**Calculated estimated Vickers hardness and elastic constant C33 of crystals that contain antimony**

The table lists the estimated Vickers hardness and elastic constant C33 of 9 crystals that contain antimony, calculated with PET-MAD-S 1.6 in UPET.

<table>
<tr><th>crystal</th><th>structure</th><th>estimated Vickers hardness (GPa)</th><th>C33 (GPa)</th></tr>
<tr><td>In3Sb2P</td><td>I-4m2</td><td>3.5</td><td>69.2</td></tr>
<tr><td>GaAlSb2</td><td>P-4m2</td><td>4.1</td><td>74.0</td></tr>
<tr><td>InSb</td><td>wurtzite</td><td>3.1</td><td>86.3</td></tr>
<tr><td>In5Sb3As2</td><td>R3m</td><td>3.2</td><td>87.1</td></tr>
<tr><td>Ga3In2Sb4P</td><td>R3m</td><td>3.8</td><td>100.7</td></tr>
<tr><td>Al5InSb4As2</td><td>P3m1</td><td>4.3</td><td>107.0</td></tr>
<tr><td>AlInSbAs</td><td>P3m1</td><td>3.8</td><td>111.2</td></tr>
<tr><td>Ga3InSb2P2</td><td>R3m</td><td>5.0</td><td>119.6</td></tr>
<tr><td>Al2InBSb4</td><td>P3m1</td><td>4.3</td><td>128.9</td></tr>
</table>

As a tendency, the estimated Vickers hardness is higher for the crystals with a higher elastic constant C33. InSb and In3Sb2P run against this tendency. The elastic constant C33 is 86.3 GPa for InSb and 69.2 GPa for In3Sb2P, but the estimated Vickers hardness of InSb, 3.1 GPa, is lower than that of In3Sb2P, 3.5 GPa. In5Sb3As2 is also an exception: its elastic constant C33 is higher than that of GaAlSb2 (87.1 GPa against 74.0 GPa), yet its estimated Vickers hardness is lower (3.2 GPa against 4.1 GPa). The elastic constant C33 ranges from 69.2 GPa for In3Sb2P to 128.9 GPa for Al2InBSb4.